Maximum gap near the Fermi level, change in volume per atom and distance to the site's neighbours of aluminium-doped crystals

So what we're looking at is maximum gap near the Fermi level, change in volume per atom and distance to the site's neighbours for 15 aluminium-doped crystals, all calculated with PBEsol in the unnamed code.

| crystal | crystal structure | defect | max. gap near the Fermi level (eV) | change in volume (%) | mean distance to neighbours (Å) |
|---|---|---|---|---|---|
| Zn5Cd5Te8S2 | Cm | Al-doped, cell of 40 atoms | 0.378 | 1.0 | 2.68 |
| IrSnSe | P2_1/c | Al-doped, cell of 36 atoms | 0.479 | -0.8 | 2.62 |
| Ga4In2As3P3 | P1 | Al-doped, cell of 36 atoms | 0.683 | -1.1 | 2.43 |
| ZnCdSeS | Pmm2 | Al-doped, +0.75% biaxial strain in the (100) plane, cell of 32 atoms | 0.849 | 0.7 | 2.37 |
| Ga2SeS2 | I4_1md | Al-doped, cell of 30 atoms | 2.345 | -0.1 | 2.31 |
| MgS | P6_3mc | Al-doped, cell of 48 atoms | 2.925 | -0.3 | 2.31 |
| Zn2GaCuS4 | I-42m | Al-doped, cell of 32 atoms | 1.210 | 1.4 | 2.29 |
| Ga2S3 | Cc | Al-doped, cell of 40 atoms | 1.799 | 0.0 | 2.27 |
| Hf3SiO8 | Immm | Al-doped, cell of 48 atoms | 2.852 | 1.0 | 1.95 |
| Mg2HfGeO6 | R3 | Al-doped, cell of 40 atoms | 3.958 | -1.8 | 1.94 |
| La2MgGeO6 | R-3 | Al-doped, cell of 40 atoms | 4.351 | -0.3 | 1.90 |
| MnNiHO3 | Cmc2_1 | Al-doped, cell of 24 atoms | 0.751 | -0.9 | 1.87 |
| ZrHfGeSnO8 | I-4 | Al-doped, cell of 48 atoms | 3.482 | -1.2 | 1.84 |
| MgZnO2 | Pmc2_1 | Al-doped, cell of 32 atoms | 1.990 | 0.2 | 1.80 |
| TiO2 | P6_222 | Al-doped, cell of 27 atoms | 3.434 | -1.0 | 1.75 |

A crystal with a larger distance to the site's neighbours here usually has a smaller maximum gap near the Fermi level, though it isn't a strict rule. Against the trend, Al-doped MgS has a larger distance to the site's neighbours than Al-doped MnNiHO3, 2.31 Å against 1.87 Å, and a maximum gap near the Fermi level that is larger, 2.925 eV against 0.751 eV. If you look at Al-doped MnNiHO3 and Al-doped ZrHfGeSnO8, the distance to the site's neighbours is close, 1.87 Å versus 1.84 Å, but the maximum gap near the Fermi level is 0.751 eV versus 3.482 eV, which is a clear difference.